**Table of volume per atom and refractive index for crystals of space group Pm**

Here you find 6 crystals of space group Pm with their volume per atom and refractive index, each calculated with PBE in the unnamed code.

| crystal | volume per atom (Å³) | long-wavelength refractive index |
|---|---|---|
| Si5GeN8 | 10.960 | 2.1 |
| Si2GeN4 | 11.302 | 2.1 |
| Si3Ge3N8 | 11.638 | 2.2 |
| SiGe5N8 | 12.357 | 2.2 |
| ZrSi4GeN8 | 12.031 | 2.3 |
| ZrSi2N4 | 12.435 | 2.4 |

Sort the table by volume per atom, and the refractive index mostly increases along with it. SiGe5N8 and ZrSi4GeN8 go against the tendency. The volume per atom of SiGe5N8 is larger (12.357 Å³, compared with 12.031 Å³), and still its refractive index is lower: 2.2 compared with 2.3. The volume per atom is largest for ZrSi2N4, at 12.435 Å³, and smallest for Si5GeN8, at 10.960 Å³.